# Table of maximum shift of a host atom, density of states near the Fermi level and outward shift of the neighbours for point defects in crystals that contain aluminium

This table covers 11 point defects in crystals that contain aluminium. Their maximum shift of a host atom, density of states near the Fermi level and outward shift of the neighbours were calculated with r2SCAN+rVV10 using the unnamed plane-wave code.

```
crystal        crystal structure                                                                   defect  max. shift of a host atom (Å)  DOS within 0.4 eV of the Fermi level (states/eV per atom)  mean outward shift of neighbours (Å)
Al2NiRu                  Heusler                                      Al-on-Ru antisite, cell of 32 atoms                           0.07                                                       0.38                                  0.07
TiV3Al2C2                   P3m1                         Al-on-V antisite (site 1 of 3), cell of 32 atoms                           0.05                                                       0.47                                  0.05
Al4CoIr2                    R-3m                       Ir-on-Al antisite (13-fold site), cell of 28 atoms                           0.10                                                       0.54                                  0.01
Al5Mo                       R-3c                                             Mo vacancy, cell of 47 atoms                           0.08                                                       0.26                                  0.00
Ti2Al2NiCu2Ir              P-4m2                        Ni-on-Cu antisite (site 2 of 2), cell of 32 atoms                           0.04                                                       0.55                                 -0.01
TiAl6Mo                     C2/m               Al vacancy (next to 8 Al, 2 Mo and 2 Ti), cell of 23 atoms                           0.10                                                       0.36                                 -0.02
TiNbAl6                     C2/m               Al vacancy (next to 8 Al, 1 Nb and 3 Ti), cell of 23 atoms                           0.10                                                       0.45                                 -0.03
Al3NiPt                       Cm  Pt vacancy, −0.5% biaxial strain in the (11-20) plane, cell of 29 atoms                           0.13                                                       0.25                                 -0.04
Al5Co4Pt                  P4/mmm                               Co vacancy (site 2 of 2), cell of 39 atoms                           0.10                                                       0.37                                 -0.04
CaAl8Au4Si                  P4mm                               Au vacancy (site 1 of 4), cell of 27 atoms                           0.14                                                       0.29                                 -0.14
AlFe3                      Fm-3m                              Fe vacancy (next to 8 Fe), cell of 31 atoms                           0.16                                                       0.68                                 -0.16
```

Sorting the table by maximum shift of a host atom does not bring the densities of states near the Fermi level into any clear order. Between the Pt vacancy in Al3NiPt, at 0.25 states/eV per atom, and the Fe vacancy in AlFe3, at 0.68 states/eV per atom, lie all other densities of states near the Fermi level of the table.